# Crystals of space group Immm: calculated net spin moment per atom, volume per atom, band gap and density

The net spin moment per atom, volume per atom, band gap and density in this table belong to 7 crystals of space group Immm and result from calculations with r2SCAN+rVV10 in the unnamed plane-wave code.

```
crystal      net moment per atom (μB)  volume per atom (Å³)  band gap (eV)  density (g/cm³)
Mg2NiO3                          0.00                   9.1           3.02             4.72
HfVSn2O8                         0.08                  11.6           0.70             7.10
BaSrCu6O8                        0.12                  13.8           0.47             5.52
Al2InFe3Co6                      1.29                  11.8           0.00             8.08
AlIn2Fe3Co6                      1.34                  12.4           0.00             8.68
Ir3WO8                           0.10                  10.8           0.00            11.41
Fe2CoPt                          2.07                  12.6           0.00            12.09
```

Of all entries, Fe2CoPt shows the largest net spin moment per atom (2.07 μB) and Mg2NiO3 the smallest (0.00 μB). The net spin moment per atom and the band gap mostly move in opposite directions: where the net spin moment per atom is larger, the band gap is usually smaller. Compare BaSrCu6O8 and Ir3WO8: the net spin moment per atom is 0.12 μB for BaSrCu6O8 and 0.10 μB for Ir3WO8, while the band gap is 0.47 eV and 0.00 eV. So BaSrCu6O8 has the larger net spin moment per atom but a larger band gap. The mean net spin moment per atom is 1.57 μB for the 3 crystals that contain iron and 0.07 μB for the rest.